For 11 crystals that contain cobalt, the mean nearest-neighbour distance, density and maximum atomic spin moment were calculated with PBEsol using GPAW, and the results are given below. Unlike the other columns, the mean atomic mass was obtained from the formula alone.

| crystal | mean nearest-neighbour distance (Å) | density (g/cm³) | max. spin moment of an atom (μB) | mean atomic mass (u) |
|---|---|---|---|---|
| In2CoAu4Sn (Pmm2) | 2.74 | 13.033 | 1.78 | 149.4 |
| CoPt (WC type) | 2.62 | 16.064 | 1.92 | 127.0 |
| MnFe2CoPt2 (P4/mmm) | 2.55 | 13.111 | 3.52 | 102.6 |
| Co2Ag5Pd2Sn3 (P3m1) | 2.62 | 10.306 | 1.72 | 102.2 |
| Al2Co3Ir3 (P-6m2) | 2.56 | 13.236 | 1.05 | 100.9 |
| CoCuAg2 (P2/m) | 2.67 | 10.053 | 1.58 | 84.6 |
| FeCo (Cmmm) | 2.42 | 8.640 | 2.56 | 57.4 |
| CoNiO2 (R-3m) | 2.06 | 7.028 | 2.31 | 37.4 |
| Sc2CoSnO6 (P-6m2) | 2.01 | 5.089 | 2.64 | 36.4 |
| CoF2 (P4_2/mnm) | 1.99 | 4.697 | 2.56 | 32.3 |
| CoNiF4 (P2_1/c) | 1.99 | 4.804 | 2.56 | 32.3 |

- Maximum atomic spin moment and mean nearest-neighbour distance tended to move in opposite directions: where the maximum atomic spin moment was larger, the mean nearest-neighbour distance was mostly smaller.
- One exception was In2CoAu4Sn: its maximum atomic spin moment was larger than that of Al2Co3Ir3 (1.78 μB against 1.05 μB), yet its mean nearest-neighbour distance was larger (2.74 Å against 2.56 Å).
- MnFe2CoPt2 and CoF2 formed a further exception: MnFe2CoPt2 had the larger maximum atomic spin moment of the two (3.52 μB against 2.56 μB), yet its mean nearest-neighbour distance of 2.55 Å was larger than the 1.99 Å of CoF2.
- The calculated maximum atomic spin moment was largest for MnFe2CoPt2 (3.52 μB) and smallest for Al2Co3Ir3 (1.05 μB).